Values of density, mean nearest-neighbour distance and minimum direct gap in a set of crystals of space group Cm

For 15 crystals of space group Cm, the density, mean nearest-neighbour distance and minimum direct gap were calculated with PBE using the unnamed plane-wave code, and the results are collected below. The mean atomic mass is taken from the formulas. It is not an output of the calculations.

| crystal | density (g/cm³) | mean nearest-neighbour distance (Å) | mean atomic mass (u) | minimum direct gap (eV) |
|---|---|---|---|---|
| MgZn5S6 | 3.64 | 2.363 | 45 | 2.20 |
| AlGa2In3N6 | 6.06 | 2.001 | 50 | 0.59 |
| Y2Al3BN6 | 3.93 | 1.840 | 29 | 2.31 |
| AlGaIn2S6 | 3.97 | 2.410 | 52 | 1.33 |
| GaAlP2 | 3.15 | 2.381 | 40 | 1.59 |
| Sn4Se5S3 | 4.99 | 2.668 | 80 | 0.41 |
| Sc2AlGaInN5 | 5.61 | 2.106 | 37 | 2.00 |
| AlGa2InO6 | 5.40 | 1.872 | 38 | 2.20 |
| ZrTi3O8 | 3.89 | 1.883 | 30 | 2.95 |
| Sc2Al3BN6 | 3.37 | 1.828 | 22 | 2.88 |
| Si7Ge4Sn | 3.71 | 2.409 | 50 | 0.29 |
| HfTiO4 | 5.91 | 1.916 | 48 | 3.19 |
| Ba4Cu2S3O3 | 5.09 | 2.342 | 68 | 0.35 |
| Ga2SiGeO7 | 4.63 | 1.729 | 32 | 2.51 |
| MgHfO3 | 7.55 | 2.053 | 50 | 3.72 |

Of all entries, MgHfO3 has the largest minimum direct gap, at 3.72 eV, and Si7Ge4Sn the smallest minimum direct gap, at 0.29 eV. Across the table, a larger minimum direct gap generally occurs with a smaller mean nearest-neighbour distance. Exceptions exist. One is MgHfO3, whose minimum direct gap of 3.72 eV is larger than the 2.31 eV of Y2Al3BN6, while its mean nearest-neighbour distance of 2.053 Å is larger than the 1.840 Å of Y2Al3BN6. For the 4 crystals that contain sulfur, the mean minimum direct gap comes to 1.07 eV. The other crystals average 2.20 eV.

PBE typically overestimates volumes by a small amount, so the densities are slightly underestimated.